## Calculated band gaps for crystals that contain antimony

Table of band gaps, calculated with HSE06+D4 in the unnamed code, covering 6 crystals that contain antimony. Before these runs the structures were relaxed with a different method, PBEsol. The mean atomic mass needs no calculation beyond the formula.

```
crystal	structure	band gap (eV)	mean atomic mass (u)
Ga4SbP3	R3m	0.497	62
SrCaSbI	P4/mmm	0.229	94
Al2In4Sb3P3	Cm	0.806	81
Ga7SbAs6	R3m	0.462	76
In7SbAs6	R3m	0.000	98
In4SbP3	R3m	0.000	84
```

The mean atomic mass broadly runs against the band gap: a larger band gap usually comes with a lower mean atomic mass. Against the trend, SrCaSbI has a mean atomic mass of 94 u, higher than the 84 u of In4SbP3, even though its band gap of 0.229 eV is larger than the 0.000 eV of In4SbP3.